Below are 12 point defects in crystals that contain sodium. For each one, VASP calculations at the r2SCAN level give the distance to the site's neighbours, gap between filled and empty levels, maximum atomic spin moment and change in volume per atom shown.

\begin{tabular}{lrrrrrr}
\hline
crystal & crystal structure & defect & mean distance to neighbours (Å) & gap between filled and empty levels (eV) & max. spin moment of an atom (μB) & change in volume (\%) \\
\hline
Na3Sb & P6\_3/mmc & Sn-doped, cell of 24 atoms & 3.31 & 0.00 & 0.23 & 0.85 \\
Na3P & P6\_3/mmc & Ge-doped, cell of 24 atoms & 3.12 & 0.00 & 0.24 & 2.97 \\
NaAgCl2 & P3m1 & 11.1\% Cd & 2.94 & 0.11 & 0.34 & 1.35 \\
NaInSe2 & R-3m & Hg-doped, cell of 28 atoms & 2.84 & 0.00 & 0.08 & 0.32 \\
Na4HgP2 & R-3m & Sn-doped, cell of 28 atoms & 2.66 & 0.00 & 0.26 & 3.66 \\
NaFeO2 & C2/m & Ag-doped, cell of 32 atoms & 2.42 & 0.52 & 4.08 & 1.53 \\
Cs2NaYF6 & Fm-3m & Zr-doped, cell of 40 atoms & 2.13 & 0.00 & 0.75 & -0.63 \\
Na4FeO4 & P-1 & 6.25\% Mg & 2.10 & 0.58 & 3.92 & -1.12 \\
NaNO2 & Imm2 & F-doped, cell of 32 atoms & 1.95 & 1.55 & 0.49 & 0.79 \\
NaMgBO3 & C2/c & 16.7\% Ge & 1.75 & 1.37 & 0.33 & 4.90 \\
NaNO3 & R-3c & 12.5\% Ge & 1.71 & 0.17 & 0.23 & 3.58 \\
NaCoF4 & Cmmm & 25\% O & 1.61 & 1.07 & 2.05 & -2.00 \\
\hline
\end{tabular}

- Sort the table by distance to the site's neighbours, and the gap between filled and empty levels mostly decreases along it.
- NaAgCl2 with 11.1% Cd and Zr-doped Cs2NaYF6 go against the tendency. The distance to the site's neighbours of NaAgCl2 with 11.1% Cd is larger (2.94 Å, compared with 2.13 Å), and still its gap between filled and empty levels is larger: 0.11 eV compared with 0.00 eV.
- Na4FeO4 with 6.25% Mg and NaNO3 with 12.5% Ge also break the trend: Na4FeO4 with 6.25% Mg has the larger distance to the site's neighbours (2.10 Å against 1.71 Å), yet its gap between filled and empty levels is larger (0.58 eV against 0.17 eV).